The table below lists the mean nearest-neighbour distance and effective hole mass of 8 crystals of four elements, all calculated with rVV10 in VASP.

| crystal | structure | mean nearest-neighbour distance (Å) | hole mass (mₑ) |
|---|---|---|---|
| AlGaIn2O6 | P-6m2 | 1.991 | 2.027 |
| H4SeCN2 | Pmc2_1 | 1.173 | 1.053 |
| MoGePbO6 | P312 | 2.009 | 0.640 |
| H4C9N2O | C2/m | 1.211 | 1.842 |
| ScGe2SbTe5 | P3m1 | 2.969 | 0.167 |
| Pd2SiGeS6 | Cm | 2.252 | 0.992 |
| Ge4Te2SeS | Pm | 2.614 | 0.572 |
| GeSnSeS | Pmc2_1 | 2.604 | 0.358 |

As a rule, though not without exceptions, the crystals whose mean nearest-neighbour distance is larger are those whose effective hole mass is smaller. A case that does not fit is that of AlGaIn2O6 and H4SeCN2. The mean nearest-neighbour distance is 1.991 Å for AlGaIn2O6 and 1.173 Å for H4SeCN2, and the effective hole mass is 2.027 mₑ and 1.053 mₑ, so the crystal with the larger mean nearest-neighbour distance here has the larger effective hole mass. Little separates AlGaIn2O6 and MoGePbO6 in mean nearest-neighbour distance (1.991 Å and 2.009 Å), but their effective hole mass clearly differs, at 2.027 mₑ and 0.640 mₑ respectively. In this set, ScGe2SbTe5 stands at the top in mean nearest-neighbour distance, with 2.969 Å, and H4SeCN2 at the bottom, with 1.173 Å.